## Crystals that contain zirconium: mean nearest-neighbour distance and density

PBEsol calculations in VASP 6.6.1 supplied the mean nearest-neighbour distance and density of the 12 crystals that contain zirconium in the following table.

| crystal | structure | mean nearest-neighbour distance (Å) | density (g/cm³) |
|---|---|---|---|
| Mg4Zr2SiGeN8 | P1 | 1.928 | 4.03 |
| ZrZnO3 | C2/m | 1.985 | 5.13 |
| Zr6GaTe2 | P-62m | 2.837 | 7.58 |
| ZrCo6Si2Sn4 | P-6m2 | 2.540 | 8.73 |
| Zr3NbO8 | Pmm2 | 2.058 | 6.27 |
| ZrCo6Si6 | P6/mmm | 2.351 | 6.69 |
| ZrTiSn2S8 | C2/m | 2.484 | 3.96 |
| Zr3WO8 | P-4m2 | 2.095 | 7.59 |
| ZrRh3 | Cu3Au type | 2.761 | 11.16 |
| SrZr2PbO6 | Pmm2 | 2.145 | 6.65 |
| Ca2ZrMnBi4 | P-4m2 | 3.066 | 8.12 |
| ZrHf3Si4 | Cmc2_1 | 2.571 | 9.11 |

The density ranges from 3.96 g/cm³ for ZrTiSn2S8 to 11.16 g/cm³ for ZrRh3. On the whole, the mean nearest-neighbour distance is larger where the density is higher. An exception is ZrCo6Si2Sn4: its density is higher than that of Zr6GaTe2 (8.73 g/cm³ against 7.58 g/cm³), yet its mean nearest-neighbour distance is smaller (2.540 Å against 2.837 Å). A further exception is Zr3NbO8: its density of 6.27 g/cm³ is higher than the 3.96 g/cm³ of ZrTiSn2S8, yet its mean nearest-neighbour distance of 2.058 Å is smaller than the 2.484 Å of ZrTiSn2S8.